Films that contain nitrogen and their calculated work function and density of states near the Fermi level

Calculations with PBE in Quantum ESPRESSO 7.5 have given us the work function and density of states near the Fermi level of 14 films that contain nitrogen, which are set out in the table below.

| crystal | crystal structure | film | work function (eV) | DOS within 0.2 eV of the Fermi level (states/eV per atom) |
|---|---|---|---|---|
| ZrHf5N6(100) | C2/m | 9.7 Å | 3.530 | 0.377 |
| TiN(001) | rock salt | 19.1 Å | 2.926 | 0.413 |
| Zr2CN(10-10) | R-3m | 3.8 Å | 2.563 | 0.420 |
| HfWN2(11-20) | P-6m2 | 8.8 Å | 4.219 | 0.470 |
| Ta3CN2(010) | Ama2 | 9.1 Å | 4.617 | 0.482 |
| TaNbN2(10-10) | P-3m1 | 7.6 Å | 4.205 | 0.487 |
| ZrTiNbN3(010) | Imm2 | 4.4 Å | 2.730 | 0.510 |
| HfTiN2(100) | P4/nmm | 6.3 Å | 3.440 | 0.555 |
| TaNb2N3(11-20) | – | 9 Å, Ta at the surface | 4.487 | 0.570 |
| Nb2VCN2(001) | I4/mmm | 6.7 Å | 3.010 | 0.624 |
| TaW2N3(10-10) | – | 8 Å, Ta at the surface | 4.253 | 0.666 |
| Mo2N(11-20) | R-3m | 5.8 Å | 4.069 | 0.731 |
| Ti2N(100) | rutile | 19.8 Å | 3.285 | 0.737 |
| TiTaN(100) | Cmmm | 3.5 Å | 3.587 | 0.825 |

Among these crystals, TiTaN(100) has the highest density of states near the Fermi level, at 0.825 states/eV per atom, while ZrHf5N6(100) has the lowest, at 0.377 states/eV per atom. We see no clear relation between the work function and the density of states near the Fermi level in this table. HfWN2(11-20) and TaW2N3(10-10) have almost the same work function (4.219 eV and 4.253 eV), yet their density of states near the Fermi level differs clearly, at 0.470 states/eV per atom and 0.666 states/eV per atom. For the rest of the table the mean density of states near the Fermi level is 0.596 states/eV per atom, whereas for the 3 crystals that contain zirconium it is 0.436 states/eV per atom.